Copper-doped crystals: calculated distance to the site's neighbours and substitution energy

The table below lists the distance to the site's neighbours and substitution energy of 13 copper-doped crystals, calculated with r2SCAN in the unnamed plane-wave code.

| crystal | crystal structure | defect | mean distance to neighbours (Å) | substitution energy (eV) |
|---|---|---|---|---|
| CoPdO2 | R-3m | Cu-doped, cell of 28 atoms | 1.919 | 0.05 |
| Co2Ni2Si7Ge | Fmm2 | Cu-doped, cell of 24 atoms | 2.411 | 1.20 |
| Zr2InPd2Sb | I-42d | Cu-doped, cell of 24 atoms | 2.718 | 1.67 |
| NiPdSi | P-62m | Cu-doped, cell of 27 atoms | 2.543 | 1.79 |
| In2Ag | I4/mcm | Cu-doped, cell of 24 atoms | 2.853 | 0.14 |
| NbN | WC type | Cu-doped, cell of 36 atoms | 2.321 | 4.09 |
| CoSi2 | fluorite | Cu-doped, cell of 24 atoms | 2.382 | 1.19 |
| CoPtO2 | R-3m | Cu-doped, cell of 28 atoms | 1.958 | 0.11 |
| Ti | hcp | Cu-doped, cell of 36 atoms | 2.857 | 0.21 |
| MgS | P6_3mc | Cu-doped, cell of 32 atoms | 2.347 | 3.67 |
| NaAg2 | P6/mmm | Cu-doped, cell of 27 atoms | 2.948 | 0.56 |
| Sn3PbTe4 | Cmmm | Cu-doped, cell of 32 atoms | 3.073 | 0.73 |
| CdSe | rock salt | Cu-doped, cell of 32 atoms | 2.715 | 1.62 |

A comparison of the distance to the site's neighbours with the substitution energy reveals no clear trend for the crystals listed. Among the crystals considered, Cu-doped NbN has the highest substitution energy (4.09 eV) and Cu-doped CoPdO2 the lowest (0.05 eV). A similar distance to the site's neighbours does not imply a similar substitution energy, as Cu-doped CoSi2 (2.382 Å, 1.19 eV) and Cu-doped MgS (2.347 Å, 3.67 eV) show. All defects are neutral, and their energies refer to the exchange of atoms with the pure elements.